### Minimum direct gap, electron affinity and ionisation energy across films that contain gallium

13 films that contain gallium listed. Their minimum direct gap, electron affinity and ionisation energy were calculated with r2SCAN+D3(BJ), run in GPAW. Relaxation was done separately, with PBEsol.

| crystal | crystal structure | film | minimum direct gap (eV) | electron affinity (eV) | ionisation energy (eV) |
|---|---|---|---|---|---|
| Al2GaAs2P(11-20) | P3m1 | 4.0 Å | 2.39 | 3.66 | 5.866 |
| GaAlP2(11-20) | R3m | 7.7 Å | 1.99 | 4.26 | 5.863 |
| GaP(10-10) | wurtzite | 10.0 Å | 1.81 | 3.77 | 5.487 |
| GaIn2P3(100) | I-4m2 | 8.1 Å | 1.67 | 3.99 | 5.425 |
| Ga3InN4(010) | Cm | 6.5 Å | 1.67 | 4.22 | 5.864 |
| AlGaInAs3(100) | – | 8 Å, As at the surface | 1.51 | 4.01 | 5.262 |
| GaCuSe2(110) | I-42d | 7.9 Å | 1.45 | 3.85 | 5.292 |
| AlGa2As3(11-20) | P3m1 | 10.1 Å | 1.44 | 4.30 | 5.343 |
| Ga2InAs2P(100) | I-4m2 | 8.1 Å | 1.40 | 4.00 | 5.146 |
| GaAgTe2(110) | I-42d | 6.7 Å | 1.22 | 4.42 | 5.478 |
| GaSb(110) | zinc blende | 13.0 Å | 1.06 | 4.03 | 4.705 |
| Al2GaAs3(100) | I-4m2 | 6.0 Å | 0.89 | 4.98 | 5.496 |
| GaInAsN(11-20) | P3m1 | 7.2 Å | 0.59 | 4.45 | 4.799 |

Crystals with a higher ionisation energy mostly have a larger minimum direct gap too. Not without exceptions. One case that does not fit: Al2GaAs3(100) against AlGaInAs3(100). The ionisation energy of Al2GaAs3(100) is higher (5.496 eV against 5.262 eV). Its minimum direct gap is smaller (0.89 eV against 1.51 eV).